Here you find 7 sheets that contain tin, each with its energy above the bulk and layer spacing. These numbers come from PET-OMat-S+D3(BJ) calculations run in UPET 0.3.1.

| crystal | form | energy above the bulk (J/m²) | layer spacing (Å) |
|---|---|---|---|
| CdSnS2 | 2 layers | 0.325 | 7.6426 |
| SnPbI4 | 2 layers | 0.188 | 7.0070 |
| ZrHfSnSe6 | 3 layers | 0.412 | 6.0595 |
| GeSn2Se6 | 2 layers | 0.400 | 6.0140 |
| ZrSnSe2S2 | 2 layers | 0.387 | 5.9398 |
| TiPtSnSe6 | 3 layers | 0.505 | 5.7521 |
| Pt3SnS8 | 2 layers | 0.502 | 5.0244 |

On the whole, a larger layer spacing tends to come with a lower energy above the bulk. An exception: ZrHfSnSe6 has a layer spacing of 6.0595 Å and ZrSnSe2S2 one of 5.9398 Å, so the layer spacing of ZrHfSnSe6 is larger. Even so, the energy above the bulk of ZrHfSnSe6 (0.412 J/m²) is higher than that of ZrSnSe2S2 (0.387 J/m²).